# Calculated maximum gap near the Fermi level, change in volume per atom, distance to the site's neighbours and maximum atomic spin moment of lithium-doped crystals

All values below come from r2SCAN+rVV10 calculations in the unnamed code and give the maximum gap near the Fermi level, change in volume per atom, distance to the site's neighbours and maximum atomic spin moment of 7 lithium-doped crystals.

| crystal | crystal structure | defect | max. gap near the Fermi level (eV) | change in volume (%) | mean distance to neighbours (Å) | max. spin moment of an atom (μB) |
|---|---|---|---|---|---|---|
| S | P3_221 | Li-doped, cell of 27 atoms | 1.02 | -0.9 | 2.515 | 0.19 |
| SiC | P3m1 | Li-doped, cell of 70 atoms | 1.14 | 0.7 | 2.084 | 0.38 |
| InGaZnO4 | R3m | Li-doped, cell of 49 atoms | 1.89 | -0.4 | 2.037 | 0.25 |
| GaN | zinc blende | Li-doped, cell of 32 atoms | 2.01 | 0.3 | 2.051 | 0.29 |
| GeO2 | Pbcn | Li-doped, cell of 24 atoms | 2.43 | 1.9 | 1.987 | 0.56 |
| AlN | zinc blende | Li-doped, cell of 54 atoms | 3.12 | 0.6 | 2.049 | 0.32 |
| ZnAlGaO4 | Imma | Li-doped, cell of 28 atoms | 4.23 | -0.6 | 1.958 | 0.12 |

Of all entries, Li-doped GeO2 has the largest maximum atomic spin moment, 0.56 μB, and Li-doped ZnAlGaO4 the smallest, 0.12 μB. Sorting by maximum atomic spin moment roughly sorts by change in volume per atom too: the larger the maximum atomic spin moment, the larger the change in volume per atom, on the whole. Compare Li-doped S with Li-doped ZnAlGaO4: the maximum atomic spin moment of Li-doped S is larger at 0.19 μB (against 0.12 μB), but its change in volume per atom of -0.9 % is smaller than the -0.6 % of Li-doped ZnAlGaO4.